# Films with (100) faces that contain phosphorus: band gap, mean nearest-neighbour distance and surface energy

Each row holds one of 8 films with (100) faces that contain phosphorus, together with its band gap, mean nearest-neighbour distance and surface energy. The values come from r2SCAN+rVV10 calculations run in the unnamed plane-wave code.

| crystal | crystal structure | film | band gap (eV) | mean nearest-neighbour distance (Å) | surface energy (J/m²) |
|---|---|---|---|---|---|
| Li3PS4(100) | I-42m | 11.1 Å | 2.6 | 2.157 | 0.6 |
| Al4GaP5(100) | Imm2 | 7.8 Å | 1.7 | 2.328 | 1.1 |
| Ga3As2P(100) | I-4m2 | 10.0 Å | 1.0 | 2.386 | 0.9 |
| Ca4P2O(100) | I4/mmm | 9.0 Å | 1.0 | 2.518 | 1.0 |
| In3SbAsP(100) | Imm2 | 8.7 Å | 0.9 | 2.615 | 0.6 |
| LaZnPO(100) | P4/nmm | 6.0 Å | 0.9 | 2.316 | 1.2 |
| BeCdSn2P4(100) | I-4 | 14.2 Å | 0.2 | 2.313 | 1.2 |
| GaNi7P2(100) | I4/mmm | 3.6 Å | 0.0 | 2.219 | 2.1 |

Crystals with a larger band gap mostly have a lower surface energy, though not every pair follows this. Not every pair follows this. Al4GaP5(100) has a larger band gap than In3SbAsP(100), 1.7 eV against 0.9 eV, yet its surface energy is higher: 1.1 J/m² against 0.6 J/m².